**Mean nearest-neighbour distance and surface energy of films with (110) faces that contain arsenic**

For each of 9 films with (110) faces that contain arsenic, the table shows the mean nearest-neighbour distance and surface energy. These are calculated values (MACE-MPA-0, MACE).

| crystal | crystal structure | film | mean nearest-neighbour distance (Å) | surface energy (J/m²) |
|---|---|---|---|---|
| Mg2As2O7(110) | C2/m | 5.2 Å | 1.78 | 0.6 |
| Mn2As2O7(110) | C2/m | 15.7 Å | 1.79 | 0.4 |
| RuOsAs4(110) | P2/m | 8.0 Å | 2.42 | 1.2 |
| AlAs(110) | zinc blende | 4.0 Å | 2.43 | 0.6 |
| GaAs(110) | zinc blende | 10.0 Å | 2.47 | 0.6 |
| In2AsP(110) | I-42d | 4.2 Å | 2.54 | 0.4 |
| MnPtAs(110) | half-Heusler | 8.4 Å | 2.56 | 1.0 |
| InAs(110) | zinc blende | 8.6 Å | 2.65 | 0.5 |
| Na2LiGaAs2(110) | Cmce | 9.2 Å | 2.68 | 0.5 |

In this set, the mean nearest-neighbour distance and the surface energy seem to vary independently of each other. Compare RuOsAs4(110) and AlAs(110). Their mean nearest-neighbour distance is nearly equal, 2.42 Å and 2.43 Å, while their surface energy clearly differs, 1.2 J/m² and 0.6 J/m². Of all entries, Na2LiGaAs2(110) has the largest mean nearest-neighbour distance (2.68 Å) and Mg2As2O7(110) the smallest mean nearest-neighbour distance (1.78 Å).